For 9 crystals of space group P6_3/mmc, LDA calculations in GPAW yield the volume per atom and formation energy shown in the table.

```
crystal,volume per atom (Å³),formation energy (eV/atom)
RbAuTe,31.26,-0.66
GaInSe3,23.98,-0.36
GaS,20.82,-0.73
HfS2,20.37,-1.49
CuS,15.91,-0.32
BP,15.40,0.02
HfBeSi,13.52,-0.71
KNbO2,11.94,-2.53
WN,9.74,-0.65
```

BP tops the table in formation energy with 0.02 eV/atom. KNbO2 sits at the bottom with -2.53 eV/atom. These results do not tie the formation energy to the volume per atom in any consistent way.